Here are 11 crystals of two elements with their volume per atom and density, calculated with PET-OMAD-S using UPET 0.3.1. As for the mean atomic mass, that is taken from the formula rather than calculated.

```
crystal,volume per atom (Å³),mean atomic mass (u),density (g/cm³)
BeH2 (rutile),5.57,3.68,1.1
Si2C3 (R3m),9.67,18.44,3.2
Si3C (P2/m),14.85,24.07,2.7
AlP (WC type),16.52,28.98,2.9
GeO2 (P2_1/c),14.20,34.88,4.1
AlAg (WC type),16.08,67.43,7.0
LaP (rock salt),26.93,84.94,5.2
TlCl (rock salt),31.71,119.91,6.3
Ba2Sb (I4/mmm),41.23,132.14,5.3
HgSe (zinc blende),28.84,139.78,8.0
Au3Rh (Cu3Au type),15.98,173.45,18.0
```

- Of all the crystals here, Au3Rh has the highest density (18.0 g/cm³) and BeH2 the lowest (1.1 g/cm³).
- There is a tendency for a higher density to come with a higher mean atomic mass.
- AlAg doesn't follow this. Its density is higher than that of Ba2Sb (7.0 g/cm³ against 5.3 g/cm³), yet its mean atomic mass, 67.43 u, is lower than the 132.14 u of Ba2Sb.
- Volume per atom explains it: 41.23 Å³ for Ba2Sb against 16.08 Å³ for AlAg. Dividing the heavier mean mass of Ba2Sb by that larger volume still leaves it with the lower density.